Below are the outward shift of the neighbours, gap between filled and empty levels, defect formation energy and maximum shift of a host atom for 11 point defects in crystals that contain silicon. All values are my own calculations, done with PBEsol in the unnamed code.

| crystal | crystal structure | defect | mean outward shift of neighbours (Å) | gap between filled and empty levels (eV) | defect formation energy (eV) | max. shift of a host atom (Å) |
|---|---|---|---|---|---|---|
| TiSiC2 | R3m | Si-on-C antisite (next to 1 Si and 3 Ti), −1% biaxial strain in the (0001) plane, cell of 64 atoms | 0.4 | 0.77 | 3.08 | 0.40 |
| SiGe2Sn | P-4m2 | Sn-on-Ge antisite, cell of 32 atoms | 0.1 | 0.00 | 0.25 | 0.13 |
| MgSiN2 | Pna2_1 | N vacancy (site 1 of 2), cell of 31 atoms | 0.0 | 0.34 | 5.45 | 0.15 |
| BaSi2 | P4_332 | Si vacancy, cell of 47 atoms | 0.0 | 0.00 | 0.41 | 0.54 |
| YTaSi2O8 | I-4m2 | O vacancy (site 1 of 2), cell of 35 atoms | -0.2 | 1.84 | 5.71 | 0.17 |
| YScSi2O7 | C2 | O vacancy (site 2 of 4), cell of 32 atoms | -0.2 | 2.88 | 6.04 | 0.20 |
| Si4GeSn | P-1 | Sn vacancy, cell of 35 atoms | -0.2 | 0.00 | 3.34 | 0.39 |
| SiGe | Cm | Ge vacancy (site 2 of 3), cell of 31 atoms | -0.2 | 0.00 | 2.83 | 0.36 |
| Lu2Si2O7 | P4_12_12 | O vacancy (site 2 of 4), cell of 43 atoms | -0.2 | 2.94 | 6.13 | 0.24 |
| Si4Ge | C2 | Ge vacancy, cell of 29 atoms | -0.4 | 0.00 | 3.59 | 0.52 |
| Si5Ge7Sn2 | Imm2 | Ge vacancy (site 2 of 4), cell of 27 atoms | -0.5 | 0.00 | 1.73 | 1.90 |

On the whole, the defect formation energy is higher where the gap between filled and empty levels is larger. The Si-on-C antisite in TiSiC2 and the Ge vacancy in Si4Ge go against this. The Si-on-C antisite in TiSiC2 has the larger gap between filled and empty levels of the two, 0.77 eV compared with 0.00 eV, but its defect formation energy, 3.08 eV, is lower than the 3.59 eV of the Ge vacancy in Si4Ge. The O vacancy in Lu2Si2O7 has the highest defect formation energy in the table, 6.13 eV, and the Sn-on-Ge antisite in SiGe2Sn has the lowest defect formation energy, 0.25 eV.